# Distance to the site's neighbours and substitution energy for a set of point defects in crystals that contain arsenic

The table lists the distance to the site's neighbours and substitution energy of 8 point defects in crystals that contain arsenic, calculated with SevenNet-0 in SevenNet 0.13.0.

\begin{tabular}{lrrrr}
\hline
crystal & crystal structure & defect & mean distance to neighbours (Å) & substitution energy (eV) \\
\hline
Sc3B5As8 & Pm & Se-doped, cell of 32 atoms & 2.33 & -0.73 \\
Ga5AsP4 & I-4 & Ge-doped, cell of 40 atoms & 2.45 & 0.73 \\
BAs & – & Ge-doped, sheet, cell of 32 atoms & 2.53 & -0.88 \\
Ga5As3P2 & R3m & Sb-doped, cell of 40 atoms & 2.60 & 0.61 \\
In2SbAs & R3m & Ga-doped, cell of 28 atoms & 2.61 & -0.03 \\
Al4SbAsP2 & Pm & Sn-doped, cell of 32 atoms & 2.62 & 1.62 \\
Al4As3P & Amm2 & Sb-doped, cell of 32 atoms & 2.63 & 0.83 \\
TaAs & I4\_1md & Sn-doped, cell of 36 atoms & 2.77 & 1.62 \\
\hline
\end{tabular}

If we take only the 4 crystals that contain phosphorus, the mean substitution energy is 0.95 eV. The crystals outside this group give a mean of 0.00 eV. On the whole, the substitution energy and the distance to the site's neighbours rise together: where the substitution energy is higher, the distance to the site's neighbours is mostly larger too. Compare Ge-doped Ga5AsP4 with Ga-doped In2SbAs: the substitution energy is higher for Ge-doped Ga5AsP4 (0.73 eV) than for Ga-doped In2SbAs (-0.03 eV), while the distance to the site's neighbours of Ge-doped Ga5AsP4 (2.45 Å) is smaller than that of Ga-doped In2SbAs (2.61 Å). This is an exception to the tendency.